Calculated distance to the site's neighbours and change in volume per atom of point defects in crystals that contain tin

For each of 7 point defects in crystals that contain tin, the table records the distance to the site's neighbours and change in volume per atom as calculated with PET-MAD-S 1.6 in UPET.

| crystal | crystal structure | defect | mean distance to neighbours (Å) | change in volume (%) |
|---|---|---|---|---|
| GeSn | P3m1 | 25% Sc | 2.702 | −0.2 |
| GeSn7 | P-43m | P-doped, cell of 32 atoms | 2.685 | −0.1 |
| In2Ag3Sn | P4/mmm | Hg-doped, cell of 24 atoms | 3.066 | −0.2 |
| Ba3SnO | Pm-3m | P-doped, cell of 35 atoms | 3.826 | −1.4 |
| SnPb4Se5 | R-3m | 6.67% Bi | 3.150 | 1.4 |
| Ge3Sn | P-4m2 | 4.17% Al | 2.494 | −0.2 |
| SiSn | P-6m2 | 12.5% Pb | 2.733 | 1.3 |

At one end of the range stands SnPb4Se5 with 6.67% Bi, with a change in volume per atom of 1.4 %. At the other stands P-doped Ba3SnO, with −1.4 %. Sorting the crystals by change in volume per atom leaves the distance to the site's neighbours without any clear pattern.